# Crystals of space group P4/mmm: calculated elastic constant C11, bulk modulus and maximum zone-centre phonon frequency without LO shift

Listed below are 8 crystals of space group P4/mmm with their elastic constant C11, bulk modulus and maximum zone-centre phonon frequency without LO shift, all calculated with PBEsol in SIESTA.

| crystal | C11 (GPa) | bulk modulus (GPa) | max. phonon at Γ, no LO shift (cm⁻¹) |
|---|---|---|---|
| BaNa2IN | 54.2 | 31 | 286.9 |
| CaLiMg2 | 40.8 | 27 | 321.2 |
| Li2InPTe | 86.8 | 40 | 464.3 |
| LiAgO | 152.8 | 86 | 568.5 |
| Ba2TaAlO6 | 347.7 | 171 | 710.6 |
| KRu2BiO6 | 303.9 | 198 | 837.9 |
| CrWO6 | 591.6 | 236 | 884.8 |
| Mg3BN3 | 271.4 | 120 | 1740.5 |

Values of elastic constant C11 range from 40.8 GPa for CaLiMg2 up to 591.6 GPa for CrWO6. Sorting by bulk modulus shows a tendency: the higher the bulk modulus, the higher the elastic constant C11, with some departures. For KRu2BiO6 (bulk modulus 198 GPa, elastic constant C11 303.9 GPa) and Ba2TaAlO6 (bulk modulus 171 GPa, elastic constant C11 347.7 GPa), the tendency fails: the higher bulk modulus belongs to KRu2BiO6, yet its elastic constant C11 is lower. Averaged over the 4 crystals that contain oxygen, the elastic constant C11 is 349.0 GPa. For the rest, it is 113.3 GPa.